Band gaps in a set of crystals of space group P4/mmm that contain tin

Using CP2K with PBEsol, the band gaps of 14 crystals of space group P4/mmm that contain tin were calculated, and they are listed in the following table. The crystal structures had been relaxed with PBE before these calculations. The mean atomic mass is taken from the formula, so it is not an output of the calculations.

| crystal | band gap (eV) | mean atomic mass (u) |
|---|---|---|
| Ca2TiSnO6 | 1.742 | 34.27 |
| Sr3Ti2SnO9 | 1.801 | 41.42 |
| KScSn2O6 | 1.040 | 41.75 |
| Sr2TiSnO6 | 1.839 | 43.78 |
| SrCaSn2O6 | 0.911 | 46.11 |
| Sr2ZrSnO6 | 3.254 | 48.12 |
| ScTaSn2O6 | 1.513 | 55.93 |
| Ba2ZrSnO6 | 1.871 | 58.06 |
| TaInSn2O6 | 1.493 | 62.92 |
| Zn4Ni5Sn | 0.000 | 67.37 |
| BaSn3Pb2O9 | 0.544 | 70.12 |
| In2NiSn | 0.000 | 101.76 |
| In2CuSn | 0.000 | 102.97 |
| In2AgSn | 0.000 | 114.05 |

As a tendency, the band gap decreases as the mean atomic mass increases, so crystals with a higher mean atomic mass mostly show a smaller band gap. Ba2ZrSnO6 and KScSn2O6 break the pattern. The mean atomic mass is 58.06 u for Ba2ZrSnO6 and 41.75 u for KScSn2O6, yet the band gap of Ba2ZrSnO6, 1.871 eV, is larger than the 1.040 eV of KScSn2O6. On average, the band gap is 1.601 eV for the 10 crystals that contain oxygen and 0.000 eV for the rest.